**Films that contain silicon: ionisation energy and band gap**

Below are ionisation energy and band gap of 11 films that contain silicon. All values were calculated with PBE using SIESTA 5.4.2. Before the calculations, each structure was relaxed using PBEsol.

| crystal | crystal structure | film | ionisation energy (eV) | band gap (eV) |
|---|---|---|---|---|
| Si3N4(0001) | P6_3/m | 7.3 Å | 5.68 | 1.8 |
| SnSiO4(010) | Cmmm | 6.4 Å | 7.48 | 1.7 |
| Si2Sn(11-20) | P3m1 | 6.2 Å, H-capped | 4.73 | 1.5 |
| Si2GeSn(11-20) | P3m1 | 8.1 Å, H-capped | 4.70 | 1.4 |
| Si3GeSn2(100) | Imm2 | 8.2 Å, H-capped | 4.46 | 0.9 |
| ZrSiC2(11-20) | R3m | 8.2 Å | 3.35 | 0.8 |
| Si5S2O8(100) | – | 10 Å, S at the surface | 4.36 | 0.7 |
| ZnSiAs2(110) | I-42d | 7.9 Å | 5.06 | 0.6 |
| Y3Si2I(11-20) | P-3m1 | 4.1 Å | 3.37 | 0.4 |
| Si5C(100) | I-4m2 | 5.4 Å, H-capped | 4.15 | 0.3 |
| Si2GeSnC2(11-20) | P3m1 | 7.0 Å | 4.28 | 0.0 |

Of all entries, SnSiO4(010) reaches the highest ionisation energy (7.48 eV), while ZrSiC2(11-20) has the lowest (3.35 eV). Where the band gap is larger, the ionisation energy is usually higher too. The trend breaks for Si3GeSn2(100) and ZnSiAs2(110). Although the band gap of Si3GeSn2(100) is larger, at 0.9 eV against 0.6 eV, its ionisation energy of 4.46 eV is lower than the 5.06 eV of ZnSiAs2(110). ZrSiC2(11-20) is another exception. Its band gap is larger than that of Si2GeSnC2(11-20) (0.8 eV against 0.0 eV), yet its ionisation energy is lower than that of Si2GeSnC2(11-20) (3.35 eV against 4.28 eV).